**Computed band gap and effective electron mass for a set of crystals of space group Imm2**

The following table reports calculated band gap and effective electron mass for 6 crystals of space group Imm2, obtained with mBJ in VASP. The structures entering the calculations were taken from an earlier relaxation with PBEsol. The mean atomic mass is included for reference and is fixed by the formula, independent of the calculations.

| crystal | mean atomic mass (u) | band gap (eV) | electron mass (mₑ) |
|---|---|---|---|
| LuScAl2O6 | 37 | 5.080 | 2.53 |
| BaSrTi2O6 | 42 | 2.917 | 0.86 |
| BaSrZr2O6 | 50 | 4.498 | 0.78 |
| CsK3Ag4O4 | 62 | 2.608 | 0.68 |
| TiSnPb2O6 | 68 | 2.966 | 0.51 |
| BaSrHf2O6 | 68 | 5.401 | 0.66 |

A higher mean atomic mass is, for most of the crystals, accompanied by a smaller effective electron mass. Values of the effective electron mass span the interval between 0.51 mₑ, found for TiSnPb2O6, and 2.53 mₑ, found for LuScAl2O6.